For 9 films with (11-20) faces, the work function and density of states near the Fermi level given below were calculated with PBE in GPAW.

\begin{tabular}{lrrrr}
\hline
crystal & crystal structure & film & work function (eV) & DOS within 0.2 eV of the Fermi level (states/eV per atom) \\
\hline
CaGa2(11-20) & P6/mmm & 10.8 Å & 3.966 & 0.81 \\
Re(11-20) & hcp & 9.7 Å & 4.391 & 0.71 \\
MoC(11-20) & WC type & 4.4 Å & 4.202 & 0.67 \\
InPb(11-20) & R-3m & 7.0 Å & 3.799 & 0.57 \\
Nb2AlC(11-20) & P6\_3/mmc & 4.7 Å & 3.669 & 0.50 \\
CaAlSi(11-20) & P-6m2 & 10.5 Å & 4.090 & 0.46 \\
CoCuSi4(11-20) & R-3m & 3.9 Å & 4.513 & 0.41 \\
SrCaSi4(11-20) & – & 8 Å, Sr at the surface & 3.287 & 0.37 \\
TaAlSiC(11-20) & R3m & 7.6 Å & 4.072 & 0.21 \\
\hline
\end{tabular}

Between the work function and the density of states near the Fermi level of these crystals there is no clear connection. The work function ranges from 3.287 eV for SrCaSi4(11-20) to 4.513 eV for CoCuSi4(11-20). Although the work function is almost equal for the two crystals (4.090 eV for CaAlSi(11-20), 4.072 eV for TaAlSiC(11-20)), they differ clearly in density of states near the Fermi level (0.46 states/eV per atom against 0.21 states/eV per atom).